## Computed minimum direct gap, electron affinity and ionisation energy of films that contain indium

Below are 9 films that contain indium with their minimum direct gap, electron affinity and ionisation energy. The values were calculated with HSE06@PBE, using GPAW. The crystal structures had been relaxed with PBEsol before these calculations.

| crystal | crystal structure | film | minimum direct gap (eV) | electron affinity (eV) | ionisation energy (eV) |
|---|---|---|---|---|---|
| GaInN2(010) | – | 12 Å, In at the surface | 1.43 | 4.434 | 5.862 |
| AlGaInAs3(010) | Cm | 8.2 Å | 1.91 | 3.705 | 5.446 |
| InAlSb2(11-20) | R3m | 4.5 Å | 1.94 | 3.454 | 5.256 |
| AlGaInN3(11-20) | P3m1 | 9.8 Å | 2.07 | 4.063 | 6.128 |
| Ga2InP3(010) | Imm2 | 17.7 Å | 2.16 | 4.192 | 5.682 |
| AlIn2As3(11-20) | P3m1 | 4.2 Å | 2.42 | 3.350 | 5.632 |
| NaInS2(11-20) | R-3m | 5.7 Å | 2.45 | 3.203 | 5.633 |
| GaInAsP(010) | Cm | 4.1 Å | 2.58 | 3.385 | 5.673 |
| AlGaIn2O6(11-20) | R-3 | 10.5 Å | 3.01 | 4.872 | 7.880 |

The electron affinity ranges from 3.203 eV for NaInS2(11-20) to 4.872 eV for AlGaIn2O6(11-20). In most cases, the crystal with the larger electron affinity also has the higher ionisation energy. Not every pair follows the tendency. InAlSb2(11-20) has a larger electron affinity than NaInS2(11-20) (3.454 eV against 3.203 eV), yet its ionisation energy of 5.256 eV is lower than the 5.633 eV of NaInS2(11-20). The mean electron affinity is 4.109 eV for the 6 crystals that contain gallium and 3.336 eV for the remainder.